A table of gap between filled and empty levels, distance to the site's neighbours, change in volume per atom and maximum atomic spin moment for nitrogen-doped crystals

The table below lists the gap between filled and empty levels, distance to the site's neighbours, change in volume per atom and maximum atomic spin moment of 6 nitrogen-doped crystals. All values were calculated with r2SCAN+D4 using the unnamed plane-wave code.

```
crystal	crystal structure	defect	gap between filled and empty levels (eV)	mean distance to neighbours (Å)	change in volume (%)	max. spin moment of an atom (μB)
Si2CO6	C2	N-doped, cell of 54 atoms	1.75	1.545	1.27	0.26
MgO	rock salt	N-doped, cell of 32 atoms	0.00	2.122	1.01	0.58
AuO	P2_1/c	N-doped, cell of 32 atoms	0.19	1.963	0.40	0.61
CdHClO	P6_3mc	N-doped, cell of 32 atoms	0.00	1.022	0.37	0.19
ZnSe2O5	Pbcn	N-doped, cell of 32 atoms	0.61	1.833	0.20	0.47
MgZn3O4	P3m1	N-doped, cell of 32 atoms	0.00	1.967	0.20	0.42
```

The distance to the site's neighbours of N-doped MgO, 2.122 Å, is the largest in the table, while that of N-doped CdHClO, 1.022 Å, is the smallest. Crystals with a larger distance to the site's neighbours tend to have a larger maximum atomic spin moment as well.

An exception is N-doped MgO. Its distance to the site's neighbours (2.122 Å) is larger than that of N-doped AuO (1.963 Å), while its maximum atomic spin moment (0.58 μB) is smaller than that of N-doped AuO (0.61 μB). A similar distance to the site's neighbours does not mean a similar maximum atomic spin moment. N-doped AuO (1.963 Å) and N-doped MgZn3O4 (1.967 Å) show this, with maximum atomic spin moments of 0.61 μB and 0.42 μB.